# Calculated density and volume per atom of crystals of space group R-3m

The table lists the density and volume per atom of 11 crystals of space group R-3m, calculated with PET-MAD-S 1.6 in UPET. Unlike the other columns, the mean atomic mass requires no calculation beyond the formula.

```
crystal   density (g/cm³)  volume per atom (Å³)  mean atomic mass (u)
HfTa                14.68                 20.34                 179.7
HgPbTe2              8.68                 31.70                 165.7
Ta3W2C5             14.93                 10.80                  97.1
HfWC2               14.29                 11.23                  96.6
Hf4WC5              13.29                 11.96                  95.8
KBiS2                4.73                 27.40                  78.0
Ru2N                11.00                 10.88                  72.0
VWC2                11.06                  9.71                  64.7
V2GaC                6.42                 11.87                  45.9
Zr2Ti3N5             6.21                 10.58                  39.6
Ti7CN6               5.30                  9.65                  30.8
```

A larger volume per atom mostly goes with a higher mean atomic mass in these crystals. An exception is KBiS2: its volume per atom is larger than that of Ta3W2C5 (27.40 Å³ against 10.80 Å³), yet its mean atomic mass is lower (78.0 u against 97.1 u). For the 6 members that contain carbon, the mean volume per atom is 10.87 Å³. For all other members it is 20.18 Å³.